### Calculated heat capacity at 300 K, mean nearest-neighbour distance and linear thermal expansion coefficient at 300 K for crystals that contain sulfur

Here are 12 crystals that contain sulfur with their heat capacity at 300 K, mean nearest-neighbour distance and linear thermal expansion coefficient at 300 K. The values come from PBEsol calculations run in VASP.

| crystal | structure | isobaric heat capacity at 300 K (J/(K·mol of atoms)) | mean nearest-neighbour distance (Å) | linear thermal expansion at 300 K (×10⁻⁶/K) |
|---|---|---|---|---|
| Be4TeS3 | P-43m | 19.1 | 2.163 | 6.9 |
| Zn2SO | P-4m2 | 21.7 | 2.092 | 6.1 |
| Pt4TeS3 | I-42m | 22.5 | 2.353 | 2.6 |
| ReTeS | F-43m | 22.6 | 2.487 | 6.3 |
| Ga2S3 | R-3c | 23.0 | 2.383 | 11.1 |
| ZnCd2S3 | I-4m2 | 23.0 | 2.431 | 5.0 |
| Y2PS | P4/mmm | 23.2 | 2.762 | 9.7 |
| In2S3 | R-3c | 23.3 | 2.558 | 9.1 |
| Cd2HgTeS2 | P3m1 | 23.8 | 2.577 | 3.8 |
| Hg4TeS3 | P-43m | 23.8 | 2.599 | 3.1 |
| La3PbS4 | Pm-3m | 24.4 | 2.917 | 11.9 |
| BaCaS2 | P4/mmm | 24.6 | 3.021 | 18.5 |

The highest heat capacity at 300 K belongs to BaCaS2 (24.6 J/(K·mol of atoms)), the lowest to Be4TeS3 (19.1 J/(K·mol of atoms)). Mean nearest-neighbour distance and heat capacity at 300 K tend to move together here. The crystals with a larger mean nearest-neighbour distance mostly show a higher heat capacity at 300 K. Compare Y2PS and Cd2HgTeS2: Y2PS has a mean nearest-neighbour distance of 2.762 Å and Cd2HgTeS2 one of 2.577 Å, so Y2PS has the larger mean nearest-neighbour distance. Its heat capacity at 300 K is lower, though: 23.2 J/(K·mol of atoms) for Y2PS, 23.8 J/(K·mol of atoms) for Cd2HgTeS2.